The maximum zone-centre phonon frequency without LO shift, elastic constant C11 and Debye temperature shown here for 17 crystals of three elements are calculated values. UPET was used, with PET-OMAD-S as the method.

| crystal | max. phonon at Γ, no LO shift (cm⁻¹) | C11 (GPa) | elastic Debye temperature (K) |
|---|---|---|---|
| InCuTe2 (I-42d) | 181.59 | 62.6 | 187 |
| LiLuCu2 (Heusler) | 328.40 | 73.7 | 115 |
| Ca4Bi2O (I4/mmm) | 317.72 | 91.2 | 263 |
| AlIn5P6 (P-4m2) | 406.67 | 117.2 | 308 |
| Al7As5P2 (R3m) | 441.34 | 129.8 | 396 |
| MgHfAs2 (R-3m) | 224.50 | 140.3 | 290 |
| Al4P3N (P-43m) | 512.75 | 149.0 | 577 |
| HfGeTe (P4/nmm) | 197.21 | 154.1 | 286 |
| ZrAlCu2 (Heusler) | 254.98 | 160.7 | 324 |
| Ga2CS (R3m) | 621.19 | 211.9 | 453 |
| Sc3PbC (Pm-3m) | 489.35 | 219.7 | 436 |
| Mg4HfN4 (P-43m) | 674.75 | 242.2 | 548 |
| Ti3AlB (Pm-3m) | 700.05 | 293.5 | 620 |
| NbWSi4 (P4/mmm) | 396.45 | 309.9 | 572 |
| NbVMo2 (F-43m) | 273.91 | 330.7 | 342 |
| ZrMoN2 (R-3m) | 559.01 | 386.8 | 481 |
| HfMoN (P3m1) | 572.09 | 393.2 | 390 |

In general, the Debye temperature is higher where the maximum zone-centre phonon frequency without LO shift is higher. This does not hold for every pair. HfMoN has a higher maximum zone-centre phonon frequency without LO shift than NbWSi4 (572.09 cm⁻¹ against 396.45 cm⁻¹), but a lower Debye temperature (390 K against 572 K). Averaged over the 4 crystals that contain nitrogen, the maximum zone-centre phonon frequency without LO shift is 579.65 cm⁻¹. For the remaining crystals, the average is 371.80 cm⁻¹.